Summary of calculated electron affinity and surface energy in films with (001) faces

For 16 films with (001) faces, the table gives the electron affinity and surface energy. These are calculated values, obtained with PBE in GPAW 26.7.0.

```
crystal       crystal structure    film  electron affinity (eV)  surface energy (J/m²)
TlI(001)              rock salt   7.1 Å                     2.4                  0.089
GeTe(001)                  Pnma   4.3 Å                     4.0                  0.133
ZnS2(001)                  Pa-3   6.0 Å                     3.8                  0.134
SnS2(001)                 Fd-3m  10.5 Å                     5.1                  0.296
PtSnSe(001)               P2_13   6.4 Å                     4.6                  0.330
ZnO(001)              rock salt  13.0 Å                     4.5                  0.620
MgH2(001)                rutile   6.0 Å                     2.1                  0.633
ZnP2(001)                P2_1/c  11.2 Å                     4.8                  0.677
MgGeO3(001)                C2/m   5.9 Å                     4.4                  0.842
YN(001)               rock salt  12.3 Å                     3.0                  0.989
MgC2(001)                I4/mmm   5.6 Å                     3.6                  1.013
CdSnO3(001)                Pnma  11.1 Å                     5.9                  1.036
ZrO2(001)              I4_1/amd   8.1 Å                     2.7                  1.105
OsS2(001)                  Pa-3  11.3 Å                     4.6                  1.329
MgSiO3(001)                C2/m  11.1 Å                     3.5                  1.428
Sc2AlN3(001)               Immm  18.5 Å                     2.6                  2.593
```

The surface energy is highest for Sc2AlN3(001), with 2.593 J/m², and lowest for TlI(001), with 0.089 J/m². The surface energy and the electron affinity do not show any clear connection across these crystals.